We calculated the maximum zone-centre phonon frequencies without LO shift of 11 crystals that contain molybdenum with PET-OMAD-S, using UPET 0.3.1, and collected the results in the table. The mean atomic mass column needs no calculation of the crystal. The formula fixes it.

```
crystal           max. phonon at Γ, no LO shift (cm⁻¹)  mean atomic mass (u)
VMoS5 (I4mm)                                    527.24                  43.9
HfMoSi4 (Cmme)                                  365.10                  64.5
NbMo2 (Fmmm)                                    227.05                  94.9
MoTeO6 (P4mm)                                   918.91                  39.9
Nb3MoN4 (Pm-3m)                                 487.11                  53.8
VMoN2 (P-6m2)                                   621.81                  43.7
WMo2 (I4/mmm)                                   260.21                 125.2
TaW2MoP4 (Cm)                                   434.66                  96.1
WMoO6 (Cmm2)                                   1009.91                  47.0
Ti2Nb2MoN5 (Cm)                                 594.97                  44.8
TaWMo2 (Heusler)                                232.23                 139.2
```

Crystals with a higher maximum zone-centre phonon frequency without LO shift mostly have a lower mean atomic mass. An exception is WMo2: its maximum zone-centre phonon frequency without LO shift is higher than that of NbMo2 (260.21 cm⁻¹ against 227.05 cm⁻¹), yet its mean atomic mass is higher (125.2 u against 94.9 u). Start with the extremes: the maximum zone-centre phonon frequency without LO shift is highest for WMoO6, at 1009.91 cm⁻¹, and lowest for NbMo2, at 227.05 cm⁻¹.